Calculated Debye temperature and lattice parameter c are tabulated for 11 crystals of the NiAs type. Calculations were done with PBEsol in the unnamed code.

| crystal | elastic Debye temperature (K) | c (Å) |
|---|---|---|
| AlRh | 432.88 | 7.8565 |
| ZrSe | 406.18 | 7.3704 |
| SiSn | 254.02 | 6.9981 |
| BaO | 266.25 | 6.5380 |
| MoC | 782.28 | 5.6814 |
| PdSb | 237.53 | 5.5702 |
| PtSb | 203.86 | 5.4655 |
| AuSi | 183.40 | 5.4381 |
| HfN | 522.80 | 5.3910 |
| NiSe | 270.97 | 5.0983 |
| NiSb | 327.93 | 5.0731 |

- The highest Debye temperature is found for MoC (782.28 K), the lowest for AuSi (183.40 K).
- No consistent trend links the Debye temperature to the lattice parameter c across these crystals.
- With almost equal Debye temperature, 266.25 K for BaO and 270.97 K for NiSe, the two still differ clearly in lattice parameter c (6.5380 Å and 5.0983 Å).
- Going down a group in the series NiSb 327.93 K, PdSb 237.53 K, PtSb 203.86 K, the Debye temperature goes down at every step.